Crystals that contain nitrogen and their net spin moments per atom

Calculations with PBE, carried out in CP2K 2026.2, yielded the net spin moments per atom of the 17 crystals that contain nitrogen shown in the table. The mean atomic mass listed in the table is obtained from the formula alone.

```
crystal,mean atomic mass (u),net moment per atom (μB)
Hf2CrN3 (P-3m1),75,0.36
TaCrN2 (P3m1),65,0.38
HfCrN2 (P-6m2),65,0.56
ZrHfCrN3 (P3m1),61,0.00
Mn3SnN (R-3m),60,0.00
Fe2CuPdN (P4/mmm),59,1.13
ZrRu2N3 (I4/mmm),56,0.21
MnMoN (P2/c),55,0.74
Zr2NbMo3N6 (P3m1),54,0.00
Ti2CrWN4 (P-3m1),48,0.26
Fe4N (Pm-3m),47,2.03
Zr2CrN3 (I4/mmm),46,0.47
TiCrMo2N4 (P2/m),43,0.00
Ti4CrWN6 (C2/m),43,0.20
Ca2Mn2N (P4/mmm),41,0.00
Cr4CN3 (Cmmm),33,1.20
TiCrCN (Pmmm),31,0.00
```

Although the mean atomic mass is almost equal for Mn3SnN (60 u) and Fe2CuPdN (59 u), the net spin moment per atom differs markedly, being 0.00 μB and 1.13 μB respectively. In the present data, the mean atomic mass and the net spin moment per atom are not related in any evident way.